Calculated with PET-OMAD-S in UPET 0.3.1, the maximum zone-centre phonon frequency without LO shift, formation energy and minimum optical phonon frequency of 11 crystals that contain silicon are collected in the table below.

```
crystal            max. phonon at Γ, no LO shift (cm⁻¹)  formation energy (eV/atom)  min. optical phonon at Γ (cm⁻¹)
Hf3TiAlSi3 (Pm)                                  432.60                       -0.76                              102
Si4Ge7Sn5 (P3m1)                                 409.35                        0.10                               23
SiH2Se (P4/mmm)                                 1441.42                        0.19                               45
HfMoSi (Ima2)                                    380.68                       -0.59                              109
Si5C (P3m1)                                      727.27                        0.24                               94
HfTaSi4 (F222)                                   392.23                       -0.59                              126
PtMoSi (I4mm)                                    326.99                       -0.30                              104
GaAg2Si2B (P-6m2)                                518.07                        0.58                             -149
Si5C3 (P-43m)                                    681.79                        0.13                              237
HfSi (Pnma)                                      394.85                       -0.90                              109
Si3GeSn2 (P3m1)                                  436.02                        0.16                               40
```

The highest formation energy in the table belongs to GaAg2Si2B (0.58 eV/atom), the lowest to HfSi (-0.90 eV/atom). By and large, formation energy increases along with maximum zone-centre phonon frequency without LO shift across these crystals. One exception: Hf3TiAlSi3 has the higher maximum zone-centre phonon frequency without LO shift (432.60 cm⁻¹ against 326.99 cm⁻¹ for PtMoSi), yet its formation energy (-0.76 eV/atom) is lower than that of PtMoSi (-0.30 eV/atom). Splitting the table, the 4 crystals that contain hafnium average -0.71 eV/atom in formation energy, while the remaining ones average 0.16 eV/atom. Hf3TiAlSi3 and Si3GeSn2 have nearly the same maximum zone-centre phonon frequency without LO shift (432.60 cm⁻¹ and 436.02 cm⁻¹) but clearly different formation energies (-0.76 eV/atom and 0.16 eV/atom). In the table below, a negative phonon frequency stands for an imaginary one, and its presence indicates that the structure is unstable as given.